**Calculated volume per atom and density of crystals of space group P-43m**

Each of the 13 crystals of space group P-43m in this table comes with its volume per atom and density, as calculated with PBE in VASP.

| crystal | volume per atom (Å³) | density (g/cm³) |
|---|---|---|
| BC7 | 5.9 | 3.32 |
| GdO4 | 12.9 | 5.68 |
| Cu4Si3 | 15.8 | 5.08 |
| AlPd4 | 18.0 | 8.33 |
| Be4TeSe3 | 18.8 | 4.41 |
| AgRh4 | 18.8 | 9.16 |
| Si4Cl | 20.8 | 2.36 |
| Al3S4I | 21.7 | 3.21 |
| In3BAs4 | 25.0 | 5.45 |
| HfWS4 | 25.4 | 5.36 |
| Bi4F | 29.7 | 9.56 |
| Mg3ZnTe4 | 33.2 | 4.05 |
| Ba4Er | 58.6 | 4.06 |

There is no clear trend linking density and volume per atom among these crystals. It helps to keep one relation in mind: density is mean atomic mass divided by volume per atom. Mass in u over volume in Å³, times 1.6605, gives g/cm³. Take Mg3ZnTe4 and Ba4Er. Their densities are almost equal, at 4.05 g/cm³ and 4.06 g/cm³, while their volumes per atom, at 33.2 Å³ and 58.6 Å³, are clearly different. Measured volumes are usually slightly smaller than those from PBE, so the densities from PBE are usually slightly too low.